For 14 crystals that contain oxygen, the table gives the minimum direct gap and effective electron mass as calculated in SIESTA at the RPBE level. These calculations start from structures relaxed with PBEsol.

| crystal | structure | minimum direct gap (eV) | electron mass (mₑ) |
|---|---|---|---|
| GaInCdO4 | R3m | 0.9 | 0.2 |
| InGaZnO4 | R3m | 1.5 | 0.2 |
| BaAl2SnO6 | R32 | 0.4 | 0.2 |
| BaSn2PbO6 | Pmm2 | 1.6 | 0.2 |
| WO3 | P6/mmm | 1.3 | 0.2 |
| AlGa2InO6 | R3 | 2.9 | 0.3 |
| MgGaInO4 | R3m | 2.4 | 0.3 |
| Sn3CO8 | C2 | 1.7 | 0.3 |
| BaCaSn2O6 | Imm2 | 1.8 | 0.3 |
| Ca2HfSnO6 | Pmm2 | 3.4 | 0.4 |
| Zr2HfGeO8 | P2/m | 1.9 | 0.6 |
| SrZrO3 | P6_3/mmc | 3.4 | 0.7 |
| ZrTi2SnO8 | Pmm2 | 2.4 | 1.0 |
| ZrHfTi2O8 | Pm | 3.5 | 1.0 |

ZrHfTi2O8 has the largest minimum direct gap in the table, 3.5 eV, and BaAl2SnO6 has the smallest minimum direct gap, 0.4 eV. The effective electron mass and the minimum direct gap tend to rise together: a larger effective electron mass usually comes with a larger minimum direct gap. Zr2HfGeO8 and AlGa2InO6 run counter to this tendency. The effective electron mass of Zr2HfGeO8 (0.6 mₑ) exceeds that of AlGa2InO6 (0.3 mₑ), whereas the minimum direct gap of Zr2HfGeO8 (1.9 eV) is smaller than that of AlGa2InO6 (2.9 eV). Likewise, the minimum direct gap of ZrTi2SnO8 is smaller than that of Ca2HfSnO6 (2.4 eV against 3.4 eV), even though ZrTi2SnO8 has the larger effective electron mass, 1.0 mₑ against 0.4 mₑ. The mean minimum direct gap is 2.9 eV among the 3 crystals that contain hafnium and 1.8 eV among the rest.